This table gives computed band gap and effective electron mass for 6 crystals that contain oxygen. The calculations used PBEsol as implemented in FLEUR MaX-R8.1. The geometries come from an earlier relaxation with PBE.

```
crystal,band gap (eV),electron mass (mₑ)
Ba2HfTiO6 (Fm-3m),2.376,0.65
CuScO2 (P3m1),1.197,0.47
BaTiO3 (cubic perovskite),1.711,0.59
HfTiO4 (I-4m2),2.199,0.78
ScTaGe2O6 (Fm-3m),1.557,0.28
GeSnO3 (Amm2),0.926,0.35
```

We observe a positive trend between the band gap and the effective electron mass. Exceptions may occur. An exception appears for Ba2HfTiO6 and HfTiO4. Their band gaps are 2.376 eV and 2.199 eV, so the band gap of Ba2HfTiO6 is larger. Their effective electron masses are 0.65 mₑ and 0.78 mₑ, so the effective electron mass of Ba2HfTiO6 is smaller. Averaged over the 3 crystals that contain titanium, the band gap is 2.095 eV. The other crystals give a mean of 1.227 eV.